The table lists the estimated Vickers hardness and density of 12 crystals that contain arsenic, calculated with SevenNet-0 in SevenNet 0.13.0.

| crystal | structure | estimated Vickers hardness (GPa) | density (g/cm³) |
|---|---|---|---|
| B6Sb2AsP3 | Pm | 7.42 | 4.6 |
| Al2AsP | P3m1 | 5.39 | 3.0 |
| Al5GaAs2N4 | P31m | 5.37 | 3.9 |
| Al3BAs2P2 | Pm | 5.20 | 3.2 |
| GaAl3As4 | Pmm2 | 4.89 | 4.0 |
| In5AsP4 | Imm2 | 4.06 | 4.8 |
| In8As5P3 | Pm | 3.04 | 5.1 |
| Al4Sb3As | Cm | 2.94 | 4.0 |
| GaIn2BAs4 | Pm | 2.92 | 5.4 |
| In4As3P | Amm2 | 2.84 | 5.2 |
| GaInAsN | I2_12_12_1 | 2.75 | 5.8 |
| In3SbAsN | P3m1 | 1.51 | 5.8 |

Averaged over the 5 crystals that contain aluminium, the density is 3.6 g/cm³. For the remaining crystals the mean is 5.2 g/cm³. In general, the estimated Vickers hardness is lower where the density is higher, although the trend is not strict. B6Sb2AsP3 and Al3BAs2P2 run against this tendency. The density of B6Sb2AsP3 is higher (4.6 g/cm³ against 3.2 g/cm³), yet its estimated Vickers hardness is higher (7.42 GPa against 5.20 GPa).